Table of mean nearest-neighbour distance and density, crystals of space group R3m

For 12 crystals of space group R3m, the mean nearest-neighbour distance and density were calculated with PET-OMat-S using UPET 0.3.1. The results are collected in the following table. The column for mean atomic mass requires no calculation of the kind described above. It is determined by the formula.

| crystal | mean nearest-neighbour distance (Å) | mean atomic mass (u) | density (g/cm³) |
|---|---|---|---|
| Ag4Bi4Se7S | 2.8711 | 115.77 | 7.715 |
| Al2CuAg2 | 2.6670 | 66.65 | 6.932 |
| ZnCdO2 | 2.0486 | 52.45 | 5.966 |
| BaMnO3 | 2.1261 | 48.05 | 5.843 |
| Cd5Te2Se2S | 2.6882 | 100.73 | 5.292 |
| Li2Co3NiO8 | 1.8873 | 26.95 | 4.684 |
| Cd3Cu2P10 | 2.2981 | 51.60 | 4.307 |
| CdGeP2 | 2.3934 | 61.75 | 4.296 |
| MgCu4SeS4 | 2.2819 | 48.57 | 4.187 |
| AlBAs2 | 2.1988 | 46.91 | 4.158 |
| Al5Sb3AsP | 2.5385 | 60.61 | 3.747 |
| Si7Pb | 2.3960 | 50.47 | 3.716 |

A higher mean atomic mass generally goes together with a larger mean nearest-neighbour distance in this table. ZnCdO2 and MgCu4SeS4 run against this tendency. ZnCdO2 has the higher mean atomic mass of the two (52.45 u against 48.57 u), yet its mean nearest-neighbour distance is smaller (2.0486 Å against 2.2819 Å). Of the crystals in the table, Ag4Bi4Se7S has the largest mean nearest-neighbour distance (2.8711 Å) and Li2Co3NiO8 the smallest (1.8873 Å).